Computed mean nearest-neighbour distance and minimum direct gap across films that contain oxygen

Collected below are 7 films that contain oxygen and their mean nearest-neighbour distance and minimum direct gap, each value the result of a PBE calculation in CP2K 2026.2.

| crystal | crystal structure | film | mean nearest-neighbour distance (Å) | minimum direct gap (eV) |
|---|---|---|---|---|
| ScAlGa2O6(100) | – | 12 Å, Sc at the surface | 1.8756 | 3.24 |
| TiO2(110) | I4_1/amd | 9.3 Å | 1.8749 | 2.21 |
| Bi2SeO2(101) | I4/mmm | 7.5 Å | 2.3561 | 1.78 |
| Rh2O3(0001) | R-3c | 7.0 Å | 1.9957 | 0.34 |
| SiGeO4(110) | I4_1md | 8.6 Å | 1.7813 | 2.52 |
| LaLuO3(11-20) | P3m1 | 7.5 Å | 2.1954 | 2.98 |
| HfO2(110) | P4_2/mnm | 13.8 Å | 2.0032 | 3.93 |

HfO2(110) tops the list for minimum direct gap with 3.93 eV, while Rh2O3(0001) comes last with 0.34 eV. No clear pattern links minimum direct gap and mean nearest-neighbour distance among these crystals.